# Comparing electron affinity, band gap and ionisation energy across films that contain magnesium

The following table covers 7 films that contain magnesium. It shows their calculated electron affinity, band gap and ionisation energy, obtained with PW91 in SIESTA 5.4.2.

```
crystal         crystal structure                    film  electron affinity (eV)  band gap (eV)  ionisation energy (eV)
MgO(001)                rock salt                   8.4 Å                    1.37          3.753                   5.122
CaMg2Bi2(0001)              P-3m1                  22.8 Å                    2.88          0.485                   3.369
MgZnTe2(100)               Pmn2_1                   8.9 Å                    3.17          2.437                   5.604
MgTe(11-20)              wurtzite                  11.4 Å                    3.17          2.686                   5.858
MgSe(11-20)              wurtzite                   4.2 Å                    3.19          3.212                   6.399
Mg2TeSe(11-20)                  –  9 Å, Se at the surface                    3.32          2.711                   6.031
MgZnSe2(11-20)                  –  8 Å, Se at the surface                    3.66          2.324                   5.988
```

Sorting the rows by electron affinity reveals a pattern. Crystals whose electron affinity is larger tend to have an ionisation energy that is higher, though not in every case. The tendency does not hold everywhere. Take MgZnSe2(11-20) and MgSe(11-20). The electron affinity of MgZnSe2(11-20) is 3.66 eV and that of MgSe(11-20) is 3.19 eV, so MgZnSe2(11-20) has the larger electron affinity. Even so, the ionisation energy of MgZnSe2(11-20) is lower than that of MgSe(11-20), 5.988 eV compared with 6.399 eV.

The 3 crystals that contain selenium have a mean electron affinity of 3.39 eV. For the rest, the mean is 2.65 eV. The largest electron affinity in this set belongs to MgZnSe2(11-20), and the smallest electron affinity belongs to MgO(001). Their values are 3.66 eV and 1.37 eV.